Here are the change in volume per atom and distance to the site's neighbours I got for 17 point defects in crystals that contain oxygen. All values were calculated in VASP 6.6.1 with LDA.

| crystal | crystal structure | defect | change in volume (%) | mean distance to neighbours (Å) |
|---|---|---|---|---|
| SnSiO4 | Pc | Al-doped, cell of 24 atoms | -1.46 | 1.7928 |
| CuO | wurtzite | 5.56% Ga | 0.76 | 1.8511 |
| Zn3CdO4 | P3m1 | 16.7% Al | 0.35 | 1.8539 |
| KLaTi2O6 | P4/mmm | 16.7% N | 2.01 | 1.9242 |
| GeO2 | P4_2/mnm | Ga-doped, cell of 24 atoms | 1.22 | 1.9353 |
| MgZn4CdO6 | P3m1 | N-doped, cell of 36 atoms | 0.00 | 1.9374 |
| KNbO3 | P4mm | 25% W, +2.25% biaxial strain in the (001) plane | -0.64 | 1.9528 |
| AlCuO2 | R-3m | Zn-doped, cell of 28 atoms | 1.02 | 1.9643 |
| LiNbO3 | R3c | Ta-doped, cell of 40 atoms | 0.06 | 1.9817 |
| Mg3ZnO4 | R-3m | 25% Al | 4.58 | 1.9888 |
| AlIn3O6 | R3 | W-doped, cell of 40 atoms | -0.27 | 2.0624 |
| BaZrO3 | cubic perovskite | Hf-doped, cell of 35 atoms | -0.35 | 2.0628 |
| MgGa2O4 | spinel | In-doped, cell of 28 atoms | 3.74 | 2.0774 |
| Li2NbBiO6 | R3 | Zr-doped, cell of 40 atoms | -0.76 | 2.0868 |
| Zr2SiGeO8 | I-4 | Hf-doped, cell of 24 atoms | -0.51 | 2.1691 |
| RbLiO | P6_3/mmc | Pb-doped, cell of 24 atoms | 13.16 | 2.3135 |
| Y3ScO6 | R3 | Ca-doped, cell of 30 atoms | 0.10 | 2.3276 |

The distance to the site's neighbours ranged from 1.7928 Å for Al-doped SnSiO4 up to 2.3276 Å for Ca-doped Y3ScO6. In this table the change in volume per atom and the distance to the site's neighbours showed no clear relation. Taking only the 3 crystals that contain lithium, I got a mean distance to the site's neighbours of 2.1273 Å. The others gave a mean of 1.9929 Å.